For 18 crystals of space group P3m1, we calculated the minimum direct gap and volume per atom with GFN1-xTB in tblite 0.8.0, and the results are listed in the table.

| crystal | minimum direct gap (eV) | volume per atom (Å³) |
|---|---|---|
| SiGe5 | 0.27 | 23.94 |
| TiSi7C8 | 0.75 | 11.29 |
| Si7Ge5 | 0.82 | 22.91 |
| TiSi5C6 | 0.86 | 11.28 |
| TiSi4C5 | 0.88 | 11.29 |
| AlB5N6 | 0.88 | 6.76 |
| WMo3Se5S3 | 0.88 | 18.88 |
| W3MoSe4S4 | 0.99 | 17.97 |
| B4AsN3 | 1.16 | 7.75 |
| AlB3N4 | 1.20 | 7.24 |
| WMo3TeSe7 | 1.30 | 19.59 |
| W2MoSe2S4 | 1.32 | 17.74 |
| HfSi4C5 | 1.36 | 12.28 |
| GeC5 | 1.69 | 7.58 |
| Cu2BrCl | 1.82 | 22.62 |
| B4PN3 | 1.83 | 7.33 |
| CuAgBr2 | 2.12 | 27.71 |
| Si7GeC8 | 3.22 | 11.41 |

For this set of crystals, minimum direct gap and volume per atom appear to be unrelated. Take Cu2BrCl and B4PN3. Their minimum direct gaps are close, 1.82 eV and 1.83 eV, while their volumes per atom are clearly apart, 22.62 Å³ and 7.33 Å³. Calculations of this kind do not show whether all of these crystals can be made. Some of them exist only on paper.